Results for crystals that contain palladium: mean nearest-neighbour distance and density

Using VASP with N12, I calculated the mean nearest-neighbour distance and density of 16 crystals that contain palladium, and these are the values. I list the mean atomic mass for reference. It comes from the formula, not from the calculations.

| crystal | structure | mean atomic mass (u) | mean nearest-neighbour distance (Å) | density (g/cm³) |
|---|---|---|---|---|
| BaPdO3 | P6_3/mmc | 58.3 | 2.1713 | 6.639 |
| Cu3Pd | I4/mmm | 74.3 | 2.5927 | 9.884 |
| SrPdGe3 | I4mm | 82.4 | 2.6469 | 6.833 |
| InNiCuPd | Pmmm | 85.9 | 2.6531 | 10.111 |
| NiCuPdSn | Pmmm | 86.8 | 2.6549 | 10.209 |
| NiCuPdSb | Pmmm | 87.6 | 2.6508 | 10.263 |
| CaPdTe | I4_1md | 91.4 | 2.7941 | 6.235 |
| BaPdSe3 | P6_3/mmc | 96.1 | 2.6925 | 6.364 |
| InCuPd2 | I4/mmm | 97.8 | 2.7333 | 10.692 |
| TiPd7 | I4/mmm | 99.1 | 2.7181 | 11.169 |
| TiNbPd14 | Cmmm | 101.9 | 2.7270 | 11.380 |
| PdRu | P-6m2 | 103.7 | 2.6549 | 12.216 |
| PdRu | WC type | 103.7 | 2.7035 | 12.262 |
| PdRu | P-3m1 | 103.7 | 2.6323 | 12.193 |
| NbPd7 | I4/mmm | 104.7 | 2.7369 | 11.596 |
| SrPdTe | I4_1md | 107.2 | 2.8761 | 6.737 |

The mean atomic mass and the mean nearest-neighbour distance tend to go together: a higher mean atomic mass mostly comes with a larger mean nearest-neighbour distance. One exception is PdRu (P-6m2): its mean atomic mass is higher than that of CaPdTe (103.7 u against 91.4 u), yet its mean nearest-neighbour distance is smaller (2.6549 Å against 2.7941 Å). I also see the tendency broken for PdRu (P-3m1) against BaPdSe3. With 103.7 u, PdRu (P-3m1) has a higher mean atomic mass than BaPdSe3 (96.1 u), while its mean nearest-neighbour distance (2.6323 Å) is smaller than that of BaPdSe3 (2.6925 Å). At the top of the range in mean nearest-neighbour distance is SrPdTe with 2.8761 Å, at the bottom BaPdO3 with 2.1713 Å.